Films that contain nitrogen: band gap and electron affinity

Each of the 15 films that contain nitrogen in the table has its band gap and electron affinity listed, as calculated with LDA in CP2K 2026.2. The crystal structures had been relaxed with r2SCAN before these calculations.

```
crystal           crystal structure    film  band gap (eV)  electron affinity (eV)
ZnGeN2(11-20)                   R3m   9.6 Å          0.335                     5.3
Ti2N2O(010)                      Cc  10.2 Å          1.558                     5.1
In3P2N(11-20)                  P3m1   5.9 Å          0.462                     4.8
Al2GaInN4(010)                   Cm   4.8 Å          1.018                     4.5
GaB2N3(100)                    Imm2   8.2 Å          2.064                     4.1
Al2AsN(010)                      Cm   5.4 Å          1.120                     3.8
ScAl2InN4(11-20)               P3m1   6.6 Å          1.577                     3.6
AlGa3P2N2(010)                   Cm   3.5 Å          2.447                     3.5
AlN(110)                zinc blende   9.3 Å          2.695                     3.1
Al5GaN6(10-10)                 P31m  14.1 Å          3.034                     3.0
YAl2GaN4(010)                  C2/m   6.1 Å          1.084                     3.0
ScAlN2(110)                  P4/mmm  15.0 Å          1.032                     2.9
Al2GaB3N6(10-10)               P31m   8.6 Å          2.778                     2.6
KCSN(010)                      Pbcm   6.6 Å          4.225                     2.0
CsCSN(100)                     Pnma  12.3 Å          3.908                     1.6
```

Crystals with a larger band gap mostly have a smaller electron affinity. An exception appears with GaB2N3(100) (band gap 2.064 eV, electron affinity 4.1 eV) and ScAlN2(110) (band gap 1.032 eV, electron affinity 2.9 eV): the crystal with the larger band gap, GaB2N3(100), has the larger electron affinity. We find a further exception in ScAl2InN4(11-20) and YAl2GaN4(010). Here ScAl2InN4(11-20) has the larger band gap, 1.577 eV versus 1.084 eV, while its electron affinity of 3.6 eV is larger than the value of 3.0 eV for YAl2GaN4(010). ZnGeN2(11-20) tops the table in electron affinity with 5.3 eV, while CsCSN(100) comes last with 1.6 eV.